Calculated maximum gap near the Fermi level and substitution energy of selenium-doped crystals

The 15 selenium-doped crystals in the table below are compared by their maximum gap near the Fermi level and substitution energy, which were computed with GPAW 26.7.0 at the PBEsol level.

<table>
<tr><th>crystal</th><th>crystal structure</th><th>defect</th><th>max. gap near the Fermi level (eV)</th><th>substitution energy (eV)</th></tr>
<tr><td>Al3Sb2As</td><td>P3m1</td><td>Se-doped, cell of 36 atoms</td><td>0.451</td><td>−0.298</td></tr>
<tr><td>Cs2ReCl6</td><td>Fm-3m</td><td>Se-doped, cell of 36 atoms</td><td>0.524</td><td>1.878</td></tr>
<tr><td>Al2Ga2SbAs3</td><td>Pmm2</td><td>Se-doped, cell of 32 atoms</td><td>0.581</td><td>−0.296</td></tr>
<tr><td>Rb2AgMoCl6</td><td>Fm-3m</td><td>Se-doped, cell of 30 atoms</td><td>0.589</td><td>1.637</td></tr>
<tr><td>LiInAsCl</td><td>R3m</td><td>Se-doped, cell of 28 atoms</td><td>0.916</td><td>1.774</td></tr>
<tr><td>Ba2PCl</td><td>R-3m</td><td>Se-doped, cell of 28 atoms</td><td>1.010</td><td>1.529</td></tr>
<tr><td>Ge4P2BrCl</td><td>–</td><td>Se-doped, sheet, cell of 32 atoms</td><td>1.086</td><td>1.344</td></tr>
<tr><td>Cs2S3</td><td>Cmc2_1</td><td>Se-doped, cell of 30 atoms</td><td>1.251</td><td>0.068</td></tr>
<tr><td>Al2AsP</td><td>R3m</td><td>Se-doped, cell of 52 atoms</td><td>1.278</td><td>0.033</td></tr>
<tr><td>B6As</td><td>R-3m</td><td>Se-doped, cell of 28 atoms</td><td>1.923</td><td>1.404</td></tr>
<tr><td>KZn2BCl2O3</td><td>R32</td><td>Se-doped, cell of 36 atoms</td><td>2.966</td><td>3.168</td></tr>
<tr><td>AlN</td><td>rock salt</td><td>Se-doped, cell of 32 atoms</td><td>2.979</td><td>8.551</td></tr>
<tr><td>C</td><td>diamond</td><td>Se-doped, cell of 54 atoms</td><td>3.169</td><td>13.745</td></tr>
<tr><td>KI</td><td>Immm</td><td>Se-doped, −2.25% biaxial strain in the (110) plane, cell of 32 atoms</td><td>3.176</td><td>2.704</td></tr>
<tr><td>Rb4HCl3</td><td>P4/mmm</td><td>Se-doped, cell of 32 atoms</td><td>3.177</td><td>3.376</td></tr>
</table>

- Of all the crystals in the table, Se-doped C has the highest substitution energy at 13.745 eV, while Se-doped Al3Sb2As has the lowest substitution energy at −0.298 eV.
- In most cases, the crystals with a larger maximum gap near the Fermi level are also the ones whose substitution energy is higher, so the two properties tend to rise together.
- One exception can be seen when comparing Se-doped Al2AsP with Se-doped Cs2ReCl6. Although Se-doped Al2AsP has the larger maximum gap near the Fermi level (1.278 eV against 0.524 eV), its substitution energy of 0.033 eV is lower than that of Se-doped Cs2ReCl6, which is 1.878 eV.
- The mean substitution energy of the other crystals is 3.800 eV, while the 5 that contain arsenic reach a mean of 0.523 eV.

It is assumed that the defects are neutral, and the energies correspond to exchanging atoms with the pure elements.